CP2K calculations with LDA gave the net spin moment per atom and work function of the 6 films that contain nickel set out in the table. Before these calculations, all structures were relaxed with PBE.

```
crystal	crystal structure	film	net moment per atom (μB)	work function (eV)
FeNi(101)	P4/mmm	6.2 Å	1.7	4.89
MnNi3(111)	Cu3Au type	6.2 Å	1.4	4.88
MnNiGe(11-20)	P6_3/mmc	6.1 Å	1.2	4.62
MnNiP(010)	Pnma	5.2 Å	1.1	4.59
MnNi2Ge(110)	Heusler	8.2 Å	1.1	4.46
MnFeNi2(100)	I-4m2	3.6 Å	2.2	3.73
```

Sorting by net spin moment per atom does not bring the work function into any recognisable order here.